This memo covers 14 crystals that contain tellurium. Their volume per atom, density and band gap come from vdW-DF3-opt1 calculations run in Quantum ESPRESSO and are given in the table that follows. The mean atomic mass is listed for reference only. It is taken from the formula and was not calculated.

```
crystal            volume per atom (Å³)  mean atomic mass (u)  density (g/cm³)  band gap (eV)
Cd2HgTe3 (P3m1)                   34.72                   135             6.44           0.00
MgTe (R3m)                        33.42                    76             3.77           2.44
SiTe2 (Ibam)                      32.85                    94             4.77           0.00
InSiTe3 (P-31m)                   30.74                   105             5.68           0.21
Bi2TeSe2 (R3m)                    30.11                   141             7.76           0.20
Ge2Sb2Te5 (P-3m1)                 29.72                   114             6.37           0.00
Sn2TeSe (Pmn2_1)                  29.10                   111             6.33           0.24
Sb2TeSe2 (R3m)                    28.31                   106             6.21           0.44
Cu3SbTe4 (I-42m)                  27.69                   103             6.17           0.00
AlAgTe2 (P3m1)                    26.60                    98             6.09           0.00
Al2TeSeS (Cc)                     26.35                    59             3.69           2.43
MgTe (rock salt)                  25.81                    76             4.89           0.48
Mg2TeSe (P4/mmm)                  23.06                    64             4.59           0.79
SrPtTeO6 (P312)                   14.19                    56             6.58           2.03
```

In most rows, a larger band gap is paired with a lower mean atomic mass. Treat this as a tendency, not a rule. Sn2TeSe and SiTe2 go against this tendency. The band gap of Sn2TeSe (0.24 eV) is larger than that of SiTe2 (0.00 eV), yet its mean atomic mass (111 u) is higher than the mean atomic mass of SiTe2 (94 u). Bi2TeSe2 and Cu3SbTe4 are a further exception. The band gap is larger for Bi2TeSe2 (0.20 eV) than for Cu3SbTe4 (0.00 eV), but the mean atomic mass does not follow, since 141 u for Bi2TeSe2 is higher than 103 u for Cu3SbTe4.